## Crystals that contain aluminium: calculated Fermi velocity and density of states near the Fermi level

Calculations with Quantum ESPRESSO 7.5 at the PBE+D2 level supply the Fermi velocity and density of states near the Fermi level of the 7 crystals that contain aluminium assembled in the table. The structures had been optimised beforehand with PBE, a different method from that of the present calculations. Mean atomic masses are included for reference and follow from the formulas rather than from any calculation.

```
crystal           mean Fermi velocity (×10⁵ m/s)  mean atomic mass (u)  DOS within 0.2 eV of the Fermi level (states/eV per atom)
Al2NiCu (P4/mmm)                             9.2                  44.1                                                        0.2
TiAlCo2 (P4/mmm)                             3.0                  48.2                                                        0.5
AlCoNi (P3m1)                                2.3                  48.2                                                        1.0
AlCoCu (P3m1)                                2.5                  49.8                                                        0.9
Al2NiAg (R3m)                                5.3                  55.1                                                        0.5
Al2CuAg (R3m)                                9.2                  56.3                                                        0.3
AlCoAg (P3m1)                                3.0                  64.6                                                        0.8
```

The data suggest that the Fermi velocity is generally lower in crystals whose density of states near the Fermi level is higher. For the 4 crystals that contain cobalt, the mean Fermi velocity comes to 2.7 ×10⁵ m/s, and for the remaining crystals to 7.9 ×10⁵ m/s.